Computed minimum direct gaps for crystals that contain caesium

The minimum direct gaps reported here for 10 crystals that contain caesium are calculated values. I obtained them with LDA, as implemented in CP2K 2026.2, and list them in the table. The structures used here had been relaxed with r2SCAN in advance. I obtained the mean atomic mass from the chemical formula alone, not from the calculations.

| crystal | structure | mean atomic mass (u) | minimum direct gap (eV) |
|---|---|---|---|
| Cs2SiF6 | Fm-3m | 45.3 | 7.0 |
| Cs3AlF6 | Fm-3m | 54.0 | 6.2 |
| CsClO3 | Pnma | 43.3 | 5.6 |
| CsNaCl2 | Cmcm | 56.7 | 4.4 |
| CsCSN | Pnma | 47.7 | 4.1 |
| CsCdF3 | cubic perovskite | 60.5 | 4.0 |
| CsCdAs3O6 | R3 | 51.5 | 2.6 |
| CsAgCl2 | Cmcm | 77.9 | 2.3 |
| Cs2Se | Pnma | 114.9 | 1.7 |
| Cs3K2AgSb2 | R-3m | 103.5 | 1.2 |

The mean atomic mass and the minimum direct gap broadly run against each other in this table. A higher mean atomic mass usually comes with a smaller minimum direct gap. This does not hold for Cs3AlF6 and CsCSN. Although Cs3AlF6 has the higher mean atomic mass (54.0 u against 47.7 u), its minimum direct gap (6.2 eV) is larger than that of CsCSN (4.1 eV). Splitting the table, the 3 crystals that contain fluorine average 5.7 eV in minimum direct gap, while the others average 3.1 eV.